Using PBEsol as implemented in VASP 6.6.1, we computed the electronic permittivity and static permittivity of 9 crystals of four elements, and the table shows them side by side.

```json
[
  {"crystal": "Sc2TaNbO8", "structure": "C222", "electronic relative permittivity": 5.041, "static relative permittivity": 59.10},
  {"crystal": "AlGaInN3", "structure": "P3m1", "electronic relative permittivity": 7.702, "static relative permittivity": 37.29},
  {"crystal": "ScAlInN3", "structure": "C2/m", "electronic relative permittivity": 8.151, "static relative permittivity": 35.43},
  {"crystal": "Ba2LiReO6", "structure": "Fm-3m", "electronic relative permittivity": 4.860, "static relative permittivity": 24.37},
  {"crystal": "BaSrCu4O4", "structure": "I-4m2", "electronic relative permittivity": 6.171, "static relative permittivity": 20.19},
  {"crystal": "AlGa2InP4", "structure": "Amm2", "electronic relative permittivity": 10.208, "static relative permittivity": 12.58},
  {"crystal": "MgZnIn4O8", "structure": "F-43m", "electronic relative permittivity": 4.380, "static relative permittivity": 10.25},
  {"crystal": "BeCdSeS", "structure": "P3m1", "electronic relative permittivity": 6.243, "static relative permittivity": 8.95},
  {"crystal": "Mg2Zn2Se3S", "structure": "P3m1", "electronic relative permittivity": 5.706, "static relative permittivity": 8.52}
]
```

Set against each other, the electronic permittivities and static permittivities of these crystals scatter without a clear pattern. The highest static permittivity in the table belongs to Sc2TaNbO8, at 59.10, and the lowest static permittivity to Mg2Zn2Se3S, at 8.52.